## Crystals that contain praseodymium: degree of spin polarisation near the Fermi level, mean nearest-neighbour distance, formation energy and net spin moment per atom

VASP calculations at the PBEsol level provide the degree of spin polarisation near the Fermi level, mean nearest-neighbour distance, formation energy and net spin moment per atom listed here for 12 crystals that contain praseodymium.

| crystal | degree of spin polarisation (%) | mean nearest-neighbour distance (Å) | formation energy (eV/atom) | net moment per atom (μB) |
|---|---|---|---|---|
| PrBC (I4mm) | 87 | 1.7613 | 0.169 | 0.6 |
| PrB6 (Pm-3m) | 91 | 1.8296 | -0.508 | 0.3 |
| PrCdAu2 (Heusler) | 75 | 3.0236 | -0.560 | 0.6 |
| CePrH4 (R-3m) | 84 | 2.3258 | -0.562 | 0.5 |
| PrNi2Si3 (P6/mmm) | 67 | 2.4855 | -0.710 | 0.4 |
| PrSbTe (P4/nmm) | 92 | 3.1196 | -1.166 | 0.6 |
| Pr2CuS4 (I4/mmm) | 95 | 2.4886 | -1.452 | 0.5 |
| PrZnPO (R-3m) | 100 | 2.3543 | -1.873 | 0.5 |
| Pr2ZnO4 (I4/mmm) | 98 | 2.1754 | -2.825 | 0.6 |
| Pr2TeO2 (P-3m1) | 100 | 2.5069 | -2.867 | 0.8 |
| Pr2SeO2 (P-3m1) | 100 | 2.4715 | -3.058 | 0.8 |
| Pr2SO2 (P-3m1) | 100 | 2.4413 | -3.142 | 0.8 |

Formation energy and degree of spin polarisation near the Fermi level tend to move in opposite directions here: a higher degree of spin polarisation near the Fermi level mostly comes with a lower formation energy. Compared with PrNi2Si3, PrBC has the higher degree of spin polarisation near the Fermi level (87 % against 67 %), yet its formation energy, at 0.169 eV/atom against -0.710 eV/atom, is higher. A further exception is PrB6: its degree of spin polarisation near the Fermi level of 91 % is higher than the 84 % of CePrH4, yet its formation energy, -0.508 eV/atom, is higher than that of CePrH4 (-0.562 eV/atom). A mean degree of spin polarisation near the Fermi level of 100 % is found for the 5 crystals that contain oxygen, against 84 % for the others.